## Overview of the calculated density, volume per atom and minimum direct gap of crystals of space group C2/m

Listed below are the density, volume per atom and minimum direct gap of 10 crystals of space group C2/m, as calculated with vdW-DF-cx using SIESTA 5.4.2. The mean atomic mass depends only on the chemical formula and is therefore not a result of the calculations.

```
crystal      mean atomic mass (u)  density (g/cm³)  volume per atom (Å³)  minimum direct gap (eV)
AgSbCl4                        62              3.8                26.963                    1.506
InSe                           97              6.1                26.201                    1.034
Hg2Pb3S5                      118              8.2                24.047                    0.758
InS                            73              5.4                22.685                    1.131
Mg3Zn2Cd3S8                    50              4.5                18.272                    1.085
LiNbO3                         30              4.1                11.882                    3.415
Ga2O3                          37              5.8                10.801                    1.993
Li5SbO5                        21              3.5                10.286                    2.681
Li5TaO5                        27              4.5                 9.951                    3.827
Li5NbO5                        19              3.2                 9.940                    3.110
```

The largest volume per atom in the table is found for AgSbCl4, at 26.963 Å³, and the smallest for Li5NbO5, at 9.940 Å³. The volumes per atom and mean atomic masses in the table are broadly correlated: crystals with a larger volume per atom mostly show a higher mean atomic mass.

Counter to this tendency, the mean atomic mass of AgSbCl4 (62 u) is lower than that of Hg2Pb3S5 (118 u), even though the volume per atom of AgSbCl4 is larger (26.963 Å³ vs 24.047 Å³). Among the crystals in the table, 5 contain oxygen. Their mean volume per atom is 10.572 Å³, while that of the others is 23.634 Å³.